Table of outward shift of the neighbours and maximum shift of a host atom for germanium vacancies

Below are PBEsol values of outward shift of the neighbours and maximum shift of a host atom for 8 germanium vacancies, all calculated with GPAW.

```
crystal  crystal structure                                                                defect  mean outward shift of neighbours (Å)  max. shift of a host atom (Å)
Si7Ge                   R3                                          Ge vacancy, cell of 31 atoms                                 -0.46                          1.186
Ge7C                  P3m1                            Ge vacancy (site 3 of 7), cell of 31 atoms                                 -0.46                          0.500
SiGe2Pb                R3m                  Ge vacancy (next to 3 Pb and 1 Si), cell of 27 atoms                                 -0.44                          0.521
SiGe3                 P3m1                            Ge vacancy (site 8 of 9), cell of 47 atoms                                 -0.35                          0.399
Si5Ge3                Pmm2                            Ge vacancy (site 3 of 3), cell of 31 atoms                                 -0.32                          0.408
SiGe                  C2/c                                          Ge vacancy, cell of 31 atoms                                 -0.28                          0.399
Si2Ge                P-3m1  Ge vacancy, +1% biaxial strain in the (0001) plane, cell of 23 atoms                                 -0.22                          0.450
MnAlGe              P4/nmm                                          Ge vacancy, cell of 23 atoms                                 -0.09                          0.220
```

Of all entries, the Ge vacancy in Si7Ge has the largest maximum shift of a host atom, at 1.186 Å, and the Ge vacancy in MnAlGe the smallest maximum shift of a host atom, at 0.220 Å. Crystals with a larger maximum shift of a host atom tend to have a smaller outward shift of the neighbours. Compared with the Ge vacancy in SiGe3, the Ge vacancy in Si2Ge has a larger maximum shift of a host atom (0.450 Å versus 0.399 Å) and yet a larger outward shift of the neighbours (-0.22 Å versus -0.35 Å).